Comparing densities of states near the Fermi level among crystals that contain tantalum

The following table gives calculated values for the densities of states near the Fermi level of 10 crystals that contain tantalum. The calculations were carried out in VASP 6.6.1 with r2SCAN+rVV10. Before these calculations were made, the structures were relaxed with PBE. We should point out that the mean atomic mass is simply obtained from the formula and was not calculated.

```
crystal,structure,DOS within 0.2 eV of the Fermi level (states/eV per atom),mean atomic mass (u)
TaNbP2,Pmm2,0.164,83.95
TaMo2Si6,C222,0.277,60.15
Ta2Nb2WC5,Imm2,0.382,79.16
HfTa3C2N2,P3m1,0.392,96.67
TaC,P6_3/mmc,0.421,96.48
TaNbO4,Cmmm,0.476,56.31
Ta2Si,antifluorite,0.568,129.99
Ta2Se5,Cmmm,0.574,108.11
Ta3NbWMo3,Cmm2,0.694,138.43
TaSb,NiAs type,1.345,151.35
```

There is a general tendency for the mean atomic mass to be higher where the density of states near the Fermi level is higher. The trend does not hold for TaNbO4 and TaNbP2. Although the density of states near the Fermi level of TaNbO4 is higher (0.476 states/eV per atom compared with 0.164 states/eV per atom), its mean atomic mass of 56.31 u is lower than the 83.95 u of TaNbP2. Of the crystals in the table, TaSb has the highest density of states near the Fermi level, 1.345 states/eV per atom, and TaNbP2 has the lowest, 0.164 states/eV per atom.